# Calculated lattice parameter a, transverse speed of sound, longitudinal speed of sound and shear modulus of crystals of the CsCl type

Listed below are 11 crystals of the CsCl type with their lattice parameter a, transverse speed of sound, longitudinal speed of sound and shear modulus, all calculated with optB88-vdW using VASP 6.6.1.

| crystal | a (Å) | transverse speed of sound (km/s) | longitudinal speed of sound (km/s) | shear modulus (GPa) |
|---|---|---|---|---|
| AlCo | 2.844 | 4.149 | 7.23 | 107 |
| AlNi | 2.888 | 3.388 | 6.49 | 68 |
| AlRh | 3.001 | 3.294 | 6.25 | 87 |
| NbMo | 3.226 | 2.939 | 5.92 | 81 |
| MnRh | 3.024 | 2.911 | 5.57 | 80 |
| FeRh | 3.000 | 2.733 | 5.55 | 73 |
| ScCu | 3.241 | 2.727 | 5.23 | 39 |
| TaMo | 3.228 | 2.458 | 5.01 | 83 |
| ScCd | 3.519 | 2.360 | 4.41 | 33 |
| MgAg | 3.312 | 2.164 | 4.18 | 28 |
| MgAu | 3.291 | 1.735 | 3.52 | 31 |

Crystals with a higher transverse speed of sound tend to have a smaller lattice parameter a. The tendency does not hold for NbMo and FeRh. Although NbMo has a higher transverse speed of sound, 2.939 km/s against 2.733 km/s, its lattice parameter a of 3.226 Å is larger than the 3.000 Å of FeRh. A similar exception appears for ScCd relative to MgAu. Its transverse speed of sound is higher (2.360 km/s against 1.735 km/s), while its lattice parameter a is larger (3.519 Å against 3.291 Å). ScCd has the largest lattice parameter a in the set, 3.519 Å, while AlCo has the smallest lattice parameter a, 2.844 Å. For the 3 crystals that contain aluminium, the mean lattice parameter a is 2.911 Å, against 3.230 Å for the rest.